**Comparison of crystals that contain zinc by volume per atom, shear modulus and band gap**

All values below come from r2SCAN calculations in GPAW 26.7.0 and give the volume per atom, shear modulus and band gap of 11 crystals that contain zinc.

| crystal | volume per atom (Å³) | shear modulus (GPa) | band gap (eV) |
|---|---|---|---|
| Zn4TeSe3 (P-43m) | 24.0 | 29.24 | 1.6 |
| ZnCd3Te4 (P-43m) | 33.2 | 16.54 | 1.3 |
| Zn6Mo (Fm-3m) | 15.8 | 50.98 | 0.0 |
| LiZn (Fd-3m) | 14.2 | 29.89 | 0.0 |
| ZnBeGeSnP4 (I-4) | 20.0 | 54.35 | 1.2 |
| Zn3Al3As2PS3 (Cm) | 20.8 | 41.72 | 2.1 |
| Zn2CdTe3 (P3m1) | 30.5 | 20.60 | 1.4 |
| ZnCd3Se4 (P-43m) | 27.1 | 18.29 | 1.2 |
| ZnCd3S4 (P-43m) | 23.7 | 20.81 | 1.7 |
| YZn (R-3m) | 25.1 | 24.68 | 0.0 |
| ZnTe (rock salt) | 23.4 | 27.04 | 0.0 |

Across the table, volumes per atom and shear moduli mostly move in opposite directions. Not every pair follows the rule. The volume per atom of ZnBeGeSnP4 is larger than that of LiZn, 20.0 Å³ against 14.2 Å³, yet its shear modulus, 54.35 GPa, is higher than that of LiZn, 29.89 GPa.